Table of mean nearest-neighbour distance and band gap for films with (11-20) faces

This table collects calculated mean nearest-neighbour distance and band gap for 8 films with (11-20) faces, obtained with optB88-vdW in SIESTA 5.4.2.

```
crystal	crystal structure	film	mean nearest-neighbour distance (Å)	band gap (eV)
MgPb3(11-20)	P-6m2	7.0 Å	3.173	0.0
NaBiS2(11-20)	R-3m	8.1 Å	2.686	1.7
MgZnSe2(11-20)	–	8 Å, Se at the surface	2.489	2.5
Mg2Zn2TeSe3(11-20)	–	8 Å, Te at the surface	2.517	2.4
Si3C(11-20)	P3m1	10.1 Å	2.024	0.0
BaHfN2(11-20)	R3m	9.1 Å	2.144	0.4
CsSbF6(11-20)	R-3	7.6 Å	2.092	4.4
NiCu(11-20)	R-3m	4.9 Å	2.432	0.0
```

Sorting by the band gap gives no clear order in the mean nearest-neighbour distance. MgPb3(11-20) has the largest mean nearest-neighbour distance in the set, 3.173 Å, while Si3C(11-20) has the smallest mean nearest-neighbour distance, 2.024 Å.